# Defect formation energy and maximum atomic spin moment of point defects in crystals that contain silver

Listed are 7 point defects in crystals that contain silver with their defect formation energy and maximum atomic spin moment, all computed at the PBEsol level in VASP.

| crystal | crystal structure | defect | defect formation energy (eV) | max. spin moment of an atom (μB) |
|---|---|---|---|---|
| Cr4InAgSe8 | F-43m | Se vacancy (next to 3 Cr and 1 In), cell of 27 atoms | 2.224 | 3.04 |
| Ni7Ag | Fm-3m | Ag-on-Ni antisite (next to 2 Ag and 10 Ni), cell of 32 atoms | −0.443 | 0.59 |
| Ti3Ag2P6TeO24 | R3 | P vacancy (site 2 of 2), cell of 35 atoms | 12.582 | 0.37 |
| Al2CoAg | P4/mmm | Co-on-Ag antisite, −2.4% biaxial strain in the (001) plane, cell of 32 atoms | −0.123 | 0.32 |
| Cs2ScAgCl6 | Fm-3m | Cl vacancy, cell of 29 atoms | 3.654 | 0.22 |
| AgReO4 | I4_1/a | Ag vacancy, cell of 23 atoms | 1.226 | 0.20 |
| GaInAg2Se4 | C2 | Se-on-In antisite, +2.4% biaxial strain in the (110) plane, cell of 32 atoms | 2.619 | 0.17 |

Of these crystals, the P vacancy in Ti3Ag2P6TeO24 has the highest defect formation energy, at 12.582 eV, and the Ag-on-Ni antisite in Ni7Ag the lowest defect formation energy, at −0.443 eV. No clear link between maximum atomic spin moment and defect formation energy appears here.

Only neutral defects are considered, and atoms are exchanged with the pure elements in computing their energies.